For 9 crystals of space group Cc that contain tellurium I have put together the mean nearest-neighbour distance and lattice parameter c below. None of these numbers are measured. They come from HSE06 calculations run in VASP. Only the mean atomic mass is not a calculated value here. It is taken from the formula of each crystal.

```
crystal      mean nearest-neighbour distance (Å)  c (Å)  mean atomic mass (u)
Li2SnTe3                                  2.7318   7.69                 85.90
Ag2HgSnTe3S                               2.6216   9.01                118.74
CdAg2SnTe3S                               2.6193   8.97                107.71
MgAg2SnTe3S                               2.6037   8.94                 96.70
Ga2Te3                                    2.6010   7.24                104.45
Ga2Te2Se                                  2.4756   7.19                 94.72
InCuTeS                                   2.4524   7.26                 84.51
AlGaTeSeS                                 2.3769   7.25                 67.07
Al2TeSeS                                  2.3701   7.19                 58.52
```

There is a tendency for a larger lattice parameter c to go with a larger mean nearest-neighbour distance. It is a tendency, not a strict rule. An example that does not fit is CdAg2SnTe3S, whose lattice parameter c of 8.97 Å is larger than the 7.69 Å of Li2SnTe3, while its mean nearest-neighbour distance, at 2.6193 Å, is smaller than the 2.7318 Å of Li2SnTe3. The 3 crystals that contain silver have a mean lattice parameter c of 8.97 Å, the others one of 7.30 Å.